This memo covers 14 crystals of space group P-3m1 that contain oxygen. Their mean nearest-neighbour distance, formation energy and band gap come from r2SCAN calculations run in GPAW and are given in the table that follows.

```
crystal	mean nearest-neighbour distance (Å)	formation energy (eV/atom)	band gap (eV)
AlGaIn2O4	2.04	-1.9971	0.000
Mg3SeO2	2.29	-2.1077	0.000
GaInCu2O4	1.91	-1.3568	0.776
ScGaCu2O4	1.90	-2.0169	1.313
Bi2O3	2.37	-1.1615	1.440
AlGaCu2O4	1.89	-1.8679	1.615
Ca3SeO2	2.55	-2.7076	1.752
Sr3SeO2	2.72	-2.6136	2.115
LaAl2BiO6	1.96	-2.6599	2.577
TiSiO4	1.69	-2.9720	3.756
LaLuAl2O6	1.94	-3.3740	3.981
LaScAl2O6	1.93	-3.3407	3.999
ZrHf2O6	2.19	-3.7186	4.087
La2O3	2.44	-3.6769	4.233
```

The table shows an inverse tendency between band gap and formation energy. A larger band gap mostly comes with a lower formation energy. A counterexample: Bi2O3 (band gap 1.440 eV, formation energy −1.1615 eV/atom) and Mg3SeO2 (band gap 0.000 eV, formation energy −2.1077 eV/atom). The band gap of Bi2O3 is larger, yet its formation energy is higher. A clean group trend appears in Mg3SeO2 0.000 eV, Ca3SeO2 1.752 eV, Sr3SeO2 2.115 eV: as one element moves down its group, the band gap rises step by step. Splitting the table by whether the crystals contain lanthanum gives a mean band gap of 3.697 eV for those 4 crystals and 1.685 eV for the rest.